# Results for crystals that contain gallium: mean nearest-neighbour distance, density, maximum zone-centre phonon frequency without LO shift and minimum optical phonon frequency

The mean nearest-neighbour distance, density, maximum zone-centre phonon frequency without LO shift and minimum optical phonon frequency of 13 crystals that contain gallium were computed with MACE, using MACE-MPA-0, and are shown in the following table.

```
crystal      structure  mean nearest-neighbour distance (Å)  density (g/cm³)  max. phonon at Γ, no LO shift (cm⁻¹)  min. optical phonon at Γ (cm⁻¹)
GaCo4Ni3        P4/mmm                                 2.49             8.87                                   246                              124
NbGa3           I4/mmm                                 2.68             7.95                                   230                               86
LaGaInNi          Cmmm                                 2.68             7.15                                   205                               58
VGa2            P6_422                                 2.60             7.01                                   228                               61
AlGaBi2          P-4m2                                 2.77             6.50                                   253                               52
NbGaSi2           P2_1                                 2.61             6.03                                   307                               49
Ga5Sb4N           Imm2                                 2.40             5.53                                   478                              −73
GaInTeSe          Fmmm                                 2.74             5.49                                   239                              −42
GaAlAs2          P-3m1                                 2.66             5.35                                   221                               95
Ga2BAs3           P3m1                                 2.30             5.06                                   420                               58
Ga3In3As4P2         Pm                                 2.49             4.94                                   328                               46
Al2Ga4SbAs5       P3m1                                 2.50             4.68                                   330                               33
Sc3GaN4          P-6m2                                 2.12             4.18                                   562                              142
```

As a rule, the maximum zone-centre phonon frequency without LO shift is lower where the mean nearest-neighbour distance is larger, though the rule is not strict. One exception is AlGaBi2. Its mean nearest-neighbour distance is larger than that of VGa2 (2.77 Å against 2.60 Å), and still its maximum zone-centre phonon frequency without LO shift, at 253 cm⁻¹, is higher than that of VGa2, at 228 cm⁻¹. The mean nearest-neighbour distance ranges from 2.12 Å for Sc3GaN4 to 2.77 Å for AlGaBi2. In the phonon table, a negative frequency stands for an imaginary one. An imaginary frequency means that the structure is not stable in this form.